# Films that contain gallium: ionisation energy, surface energy, band gap and electron affinity

The ionisation energy, surface energy, band gap and electron affinity shown below were computed for 18 films that contain gallium using r2SCAN in VASP.

| crystal | crystal structure | film | ionisation energy (eV) | surface energy (J/m²) | band gap (eV) | electron affinity (eV) |
|---|---|---|---|---|---|---|
| Ga3Sb2P(010) | Imm2 | 6.2 Å | 5.1 | 0.63 | 0.31 | 4.8 |
| Ga2In3As5(100) | Imm2 | 6.3 Å | 5.2 | 0.65 | 0.73 | 4.5 |
| Al3Ga2P5(010) | Cm | 5.8 Å | 5.8 | 1.06 | 0.74 | 5.0 |
| Ga4InP5(010) | Cm | 5.8 Å | 5.6 | 0.90 | 0.74 | 4.8 |
| GaSb(10-10) | wurtzite | 7.5 Å | 4.7 | 0.47 | 0.75 | 4.0 |
| Al2Ga3Sb4As(100) | Imm2 | 8.6 Å | 4.9 | 0.60 | 0.75 | 4.2 |
| GaInSb2(11-20) | R3m | 8.9 Å | 4.8 | 0.45 | 0.87 | 3.9 |
| GaP(110) | zinc blende | 17.5 Å | 5.5 | 0.92 | 1.35 | 4.2 |
| GaInAs2(11-20) | R3m | 8.3 Å | 5.2 | 0.57 | 1.35 | 3.8 |
| AlGa4As5(100) | Imm2 | 8.1 Å | 5.3 | 0.75 | 1.36 | 3.9 |
| AlGa4InN6(010) | Cm | 4.9 Å | 5.9 | 1.96 | 1.58 | 4.3 |
| AlGa2In2P5(11-20) | R3m | 7.9 Å | 5.6 | 0.77 | 1.63 | 4.0 |
| GaIn4As5(11-20) | R3m | 4.2 Å | 5.4 | 0.46 | 1.86 | 3.5 |
| Ga3In2As4P(11-20) | R3m | 4.1 Å | 5.5 | 0.52 | 1.94 | 3.6 |
| AlGa2N3(100) | Imm2 | 7.9 Å | 5.8 | 2.22 | 2.19 | 3.6 |
| GaBN2(11-20) | P3m1 | 5.7 Å | 5.4 | 0.18 | 2.25 | 3.1 |
| GaAlN2(100) | P-4m2 | 14.1 Å | 5.8 | 2.28 | 2.54 | 3.3 |
| ScGaO3(001) | Pnma | 10.0 Å | 6.6 | 1.71 | 3.42 | 3.2 |

On the whole, the band gap is smaller where the electron affinity is larger, although the trend is not strict. Among the departures from this tendency is AlGa4InN6(010). Its electron affinity of 4.3 eV exceeds the 3.9 eV of GaInSb2(11-20), whereas its band gap (1.58 eV) is larger than the 0.87 eV found for GaInSb2(11-20). The mean electron affinity is 4.4 eV among the 6 crystals that contain phosphorus and 3.8 eV among the remaining ones. The largest electron affinity in the table belongs to Al3Ga2P5(010) (5.0 eV), and the smallest to GaBN2(11-20) (3.1 eV).